Computed effective electron mass, band gap and lattice parameter c of crystals of space group C222 that contain oxygen

We report the effective electron mass, band gap and lattice parameter c of 11 crystals of space group C222 that contain oxygen. Each value was calculated with r2SCAN, as implemented in VASP.

| crystal | electron mass (mₑ) | band gap (eV) | c (Å) |
|---|---|---|---|
| Zr2TiSnO8 | 3.2 | 3.6 | 5.5699 |
| Ti2SnO6 | 1.4 | 4.1 | 6.4019 |
| Zr2HfSnO8 | 1.0 | 4.7 | 5.6382 |
| Zr2GeO6 | 0.7 | 5.0 | 6.5566 |
| ZrHf3O8 | 0.6 | 4.8 | 5.6400 |
| Hf2GeO6 | 0.6 | 5.0 | 6.4787 |
| ZrSi2O6 | 0.6 | 5.6 | 5.9993 |
| Si2CO6 | 0.5 | 6.7 | 5.2445 |
| Si2GeO6 | 0.5 | 5.4 | 5.6579 |
| Ge2SnO6 | 0.4 | 3.2 | 6.1346 |
| HfSn3O8 | 0.3 | 3.2 | 5.6357 |

The lattice parameter c and the effective electron mass show no clear relation in this set. Separating the 4 crystals that contain germanium from the rest gives a mean lattice parameter c of 6.2069 Å for this group and 5.7328 Å for the remainder.